## Volume per atom and formation energy of crystals of three elements

Calculations with PBE, run in VASP, supplied the volume per atom and formation energy of the 20 crystals of three elements collected in the table below. Unlike the other columns, the mean atomic mass needs no calculation of this kind, since it comes straight from the formula.

```
crystal    structure  volume per atom (Å³)  formation energy (eV/atom)  mean atomic mass (u)
CaMg4Sc        P-6m2                  25.7                      -0.029                  30.4
Zn2InCo9        I4mm                  12.1                       0.128                  64.7
Lu3Ni2Ge3       Cmcm                  18.1                      -0.816                 107.5
ZnCd2Te3       I-4m2                  33.9                      -0.448                 112.2
Ta5MoC6        P-3m1                  11.1                      -0.518                  89.4
Hf2SiN4        I-42d                  12.4                      -1.399                  63.0
Er4Ga6Co7      Im-3m                  15.9                      -0.372                  88.2
TmNi2As2      P3_221                  17.6                      -0.585                  87.2
MgSn4O5          R3m                  19.4                      -1.256                  57.9
Zn2PBr          R-3m                  19.7                      -0.274                  60.4
CuSbS2           R3m                  22.7                      -0.020                  62.4
ZrVC2         P4/mmm                  11.1                      -0.497                  41.5
Li6Mg5Al        P3m1                  20.0                      -0.069                  15.8
TiGa5Co       P4/mmm                  15.5                      -0.329                  65.1
NdNiGe4         Cmmm                  19.6                      -0.367                  82.2
LiYFe           Pnma                  19.5                       0.267                  50.6
MnAl2Fe       P4/mmm                  12.4                      -0.281                  41.2
FeCo2Ni         Pmm2                  11.1                      -0.013                  58.1
Ni2PdC2         Cmcm                  10.6                       0.456                  49.6
Ta2VB6          R-3m                   8.9                      -0.666                  53.1
```

At one end of the range stands ZnCd2Te3, whose volume per atom of 33.9 Å³ is the largest here. At the other end is Ta2VB6, with 8.9 Å³. The formation energy and the volume per atom show no clear connection in this table.